The values in the table are the lattice parameter c, volume per atom and lattice parameter b of 6 crystals of space group P2_1 that contain oxygen, each calculated with PBE in SIESTA 5.4.2.

| crystal | c (Å) | volume per atom (Å³) | b (Å) |
|---|---|---|---|
| SiCO4 | 4.4909 | 10.67 | 7.5036 |
| NaCaSiHO4 | 5.5003 | 11.92 | 7.1222 |
| CaLiSiHO4 | 5.3979 | 11.06 | 6.7377 |
| YTaO4 | 5.4182 | 12.16 | 5.2214 |
| AlGaO3 | 5.6878 | 14.13 | 5.0565 |
| SiGeO4 | 6.9547 | 14.23 | 4.9711 |

Crystals with a larger lattice parameter b mostly had a smaller volume per atom. Not every pair followed this tendency. NaCaSiHO4 had the larger lattice parameter b (7.1222 Å against 6.7377 Å for CaLiSiHO4), yet its volume per atom was larger: 11.92 Å³ against 11.06 Å³. The volume per atom ranged from 10.67 Å³ for SiCO4 to 14.23 Å³ for SiGeO4.